## The shear modulus, bulk modulus and volume per atom of crystals that contain indium

The table below lists the shear modulus, bulk modulus and volume per atom of 13 crystals that contain indium. I calculated all values with MACE-MPA-0 in MACE. Whether each of these crystals can be made is not something these calculations reveal, and some of them are known only on paper.

\begin{tabular}{lrrr}
\hline
crystal & shear modulus (GPa) & bulk modulus (GPa) & volume per atom (Å³) \\
\hline
Al3GaIn3Sb7 (R3m) & 20.93 & 45.2 & 32.5 \\
GaIn2SbAs2 (I-4m2) & 21.00 & 48.6 & 29.8 \\
Ga3InAs4 (Cm) & 26.76 & 55.5 & 25.3 \\
In2Au (antifluorite) & 16.58 & 52.2 & 25.0 \\
GaIn3Se3S3 (P1) & 14.59 & 61.7 & 23.7 \\
Lu2In3Co (P6\_3/mmc) & 38.67 & 76.5 & 21.6 \\
InPt2As (Pmn2\_1) & 33.07 & 133.4 & 18.5 \\
In2WB2 (Imm2) & 35.15 & 107.5 & 15.2 \\
InNi2Ag (P4/mmm) & 42.69 & 120.0 & 14.8 \\
Zn3In2Ni3 (Pmm2) & 31.39 & 97.6 & 14.7 \\
YGaIn2N4 (I4/mmm) & 85.03 & 159.7 & 12.8 \\
GaIn4N5 (R-3m) & 87.66 & 177.1 & 12.3 \\
GaInN2 (R-3m) & 91.59 & 184.6 & 11.3 \\
\hline
\end{tabular}

I see a general tendency for the volume per atom to be smaller when the bulk modulus is higher. It is a tendency, not a law. InPt2As and Zn3In2Ni3 break the pattern. With 133.4 GPa, InPt2As has the higher bulk modulus (against 97.6 GPa for Zn3In2Ni3), while its volume per atom of 18.5 Å³ is larger than the 14.7 Å³ of Zn3In2Ni3. The 3 crystals that contain nitrogen average 12.1 Å³ in volume per atom. The remaining ones average 22.1 Å³. If I sort the table by volume per atom, Al3GaIn3Sb7 comes out on top at 32.5 Å³ and GaInN2 at the bottom at 11.3 Å³.